Density, volume per atom, band gap and density of states near the Fermi level of selected crystals of space group R-3m that contain sulfur

The table below lists density, volume per atom, band gap and density of states near the Fermi level for 6 crystals of space group R-3m that contain sulfur, calculated with PBE+D3(BJ) in GPAW 26.7.0.

```
crystal  density (g/cm³)  volume per atom (Å³)  band gap (eV)  DOS within 0.2 eV of the Fermi level (states/eV per atom)
TaS2                 7.1                  19.0           0.00                                                        0.5
In2Te2S              6.3                  27.1           0.00                                                        0.4
Zn2SeS               5.8                  17.2           0.00                                                        0.2
MoS2                 5.3                  16.8           0.00                                                        0.3
NbS2                 4.6                  18.9           0.00                                                        0.6
S                    3.2                  16.4           0.00                                                        0.4
```

The highest density in the table belongs to TaS2 (7.1 g/cm³), the lowest to S (3.2 g/cm³). Sorting by density roughly sorts by volume per atom as well, with a higher density usually meaning a larger volume per atom. TaS2 and In2Te2S do not fit the tendency. The density of TaS2 is higher (7.1 g/cm³ against 6.3 g/cm³), while its volume per atom is smaller (19.0 Å³ against 27.1 Å³). Take the mean atomic mass in u, divide by the volume per atom in Å³, and multiply by 1.6605. That gives the density in g/cm³.